### Computed minimum direct gaps for crystals that contain sulfur

Calculations with G0W0@HSE06 in VASP provided the minimum direct gaps of 14 crystals that contain sulfur, which are listed in the table below. Before these calculations, all structures were relaxed with r2SCAN. The column with the mean atomic mass is derived from the formula and not from any calculation.

| crystal | structure | mean atomic mass (u) | minimum direct gap (eV) |
|---|---|---|---|
| LiGaSeS | I2_12_12_1 | 46.9 | 4.5 |
| Zn2BeSeS2 | P3m1 | 47.1 | 3.7 |
| HfSnS4 | I-4 | 70.9 | 3.5 |
| TiSnS4 | I-4 | 49.1 | 3.0 |
| Zn2CdSeS2 | P3m1 | 64.4 | 2.7 |
| Mg2GeSnS6 | R3 | 43.2 | 2.6 |
| ZnCd3S4 | P3m1 | 66.4 | 2.6 |
| NaIrS2 | P-3m1 | 69.8 | 2.6 |
| CdS | zinc blende | 72.2 | 2.5 |
| LiIrS2 | P-3m1 | 65.8 | 2.5 |
| CdS | P6_3mc | 72.2 | 2.4 |
| Hf3SnS8 | P2 | 75.9 | 1.5 |
| ZnAg2SnS4 | Ama2 | 66.0 | 1.2 |
| ZnAu2SnSe3S | Cm | 105.9 | 0.7 |

With 4.5 eV, the minimum direct gap of LiGaSeS is the largest in the table. That of ZnAu2SnSe3S, 0.7 eV, is the smallest. The minimum direct gap and the mean atomic mass tend to move in opposite directions: where the minimum direct gap is larger, the mean atomic mass is mostly lower. One counterexample is HfSnS4, whose minimum direct gap of 3.5 eV is larger than that of Mg2GeSnS6 (2.6 eV). Its mean atomic mass of 70.9 u is nevertheless higher than the 43.2 u found for Mg2GeSnS6.